# Calculated minimum direct gap, formation energy and lattice parameter a of crystals of space group I4/mcm that contain bromine

Consider the following 8 crystals of space group I4/mcm that contain bromine. Their minimum direct gap, formation energy and lattice parameter a were calculated using VASP 6.6.1 at the r2SCAN level, and the results are given in the table.

| crystal | minimum direct gap (eV) | formation energy (eV/atom) | a (Å) |
|---|---|---|---|
| KGe2Br5 | 2.451 | −1.054 | 8.34 |
| TlPbBr3 | 2.350 | −1.110 | 8.02 |
| KSn2Br5 | 2.818 | −1.254 | 8.41 |
| KPb2Br5 | 3.488 | −1.430 | 8.44 |
| KBrF4 | 3.770 | −1.792 | 6.14 |
| Cs3CdBr5 | 3.659 | −1.839 | 9.63 |
| Cs3ZnBr5 | 4.387 | −1.872 | 9.68 |
| Cs3MgBr5 | 4.590 | −2.066 | 9.65 |

- The largest lattice parameter a in the table belongs to Cs3ZnBr5, at 9.68 Å, and the smallest to KBrF4, at 6.14 Å.
- As a general tendency, where the formation energy is higher, the lattice parameter a is smaller.
- Compare KGe2Br5 with KBrF4. The formation energy of KGe2Br5 is higher (−1.054 eV/atom against −1.792 eV/atom), while its lattice parameter a is larger (8.34 Å against 6.14 Å).
- Splitting the table, the mean lattice parameter a is 9.65 Å for the 3 crystals that contain caesium and 7.87 Å for the remaining ones.